Calculated Fermi velocity and density of states near the Fermi level of crystals of three elements

Using VASP with r2SCAN+rVV10, we computed the Fermi velocity and density of states near the Fermi level for a set of 8 crystals of three elements, listed in the table that follows. The crystal structures were relaxed beforehand with r2SCAN+D3(BJ). The mean atomic mass listed for each crystal is fixed by its formula and is not an outcome of the calculations.

| crystal | mean Fermi velocity (×10⁵ m/s) | DOS within 0.2 eV of the Fermi level (states/eV per atom) | mean atomic mass (u) |
|---|---|---|---|
| MgSiN2 (P-6m2) | 1.94 | 0.538 | 20 |
| SiSnN2 (P-6m2) | 4.22 | 0.479 | 44 |
| NbTeS (R3m) | 2.08 | 0.983 | 84 |
| TaTeS (R3m) | 2.46 | 0.848 | 114 |
| TaSeS (R3m) | 2.75 | 0.745 | 97 |
| GeTeSe (P3m1) | 5.72 | 0.497 | 93 |
| ZnSiN2 (P-6m2) | 5.24 | 0.256 | 30 |
| CdSiN2 (P-6m2) | 3.97 | 0.480 | 42 |

Crystals with a higher density of states near the Fermi level mostly have a lower Fermi velocity, though the trend is not strict. An exception to this trend shows up with TaTeS and MgSiN2. Although TaTeS has the higher density of states near the Fermi level of the two (0.848 states/eV per atom against 0.538 states/eV per atom), its Fermi velocity is higher, at 2.46 ×10⁵ m/s against 1.94 ×10⁵ m/s. The same happens with GeTeSe and SiSnN2. Although GeTeSe has the higher density of states near the Fermi level of the two (0.497 states/eV per atom versus 0.479 states/eV per atom), its Fermi velocity is higher, with 5.72 ×10⁵ m/s for GeTeSe against 4.22 ×10⁵ m/s for SiSnN2. At the top of the range, the density of states near the Fermi level of NbTeS is highest, at 0.983 states/eV per atom. At the bottom sits ZnSiN2, with 0.256 states/eV per atom. Splitting the table helps here: crystals that contain sulfur (3 of them) average 0.859 states/eV per atom in density of states near the Fermi level, the remaining ones 0.450 states/eV per atom.